Below are 8 crystals of three elements. For each, the table gives density and volume per atom, calculated with PBE in GPAW.

```
crystal	structure	density (g/cm³)	volume per atom (Å³)
K4ZnAs2	R-3m	2.4	37.510
Al3Ga3Fe2	P2/m	5.2	15.978
Zr2Si3Ge	C2/m	5.5	17.190
SrZn2Ga2	P4/nmm	5.7	20.952
BaCr2As2	I4/mmm	6.0	21.744
HfSnSe4	Cmmm	6.2	27.493
ZrPtSi	Pnma	10.5	16.553
InAu3Pd	P3m1	13.2	20.485
```

Compare volume per atom with density. No clear pattern emerges in this table. To find the density, divide the mean atomic mass by the volume per atom. Taking mass in u and volume in Å³, a factor of 1.6605 converts the result to g/cm³. Measured volumes are usually slightly smaller than those from PBE. This makes the calculated densities slightly too low.